Computed ionisation energy and electron affinity for sheets that contain indium

Listed below are 7 sheets that contain indium together with their ionisation energy and electron affinity. These values were obtained from calculations with r2SCAN+D3(BJ) performed in GPAW 26.7.0. The crystal structures had been relaxed beforehand with PBE+D3(BJ).

```
crystal                       form  ionisation energy (eV)  electron affinity (eV)
In2S3        turned 180°, S over S                    7.17                    5.91
InS                       4 layers                    6.17                    4.67
In2SeS                    2 layers                    6.08                    4.49
InSe                      3 layers                    5.75                    4.59
InSbTe2Se             single layer                    5.61                    4.90
InTe       turned 180°, Te over Te                    5.44                    3.86
InCuTe2                   2 layers                    4.64                    3.89
```

The electron affinity and the ionisation energy tended to rise together: where the electron affinity was larger, the ionisation energy was usually higher as well. A comparison of InSbTe2Se and In2SeS gave a contrary result: InSbTe2Se had a larger electron affinity (4.90 eV, against 4.49 eV for In2SeS), but its ionisation energy was lower (5.61 eV, against 6.08 eV). The ionisation energy was highest for In2S3, at 7.17 eV, and lowest for InCuTe2, at 4.64 eV.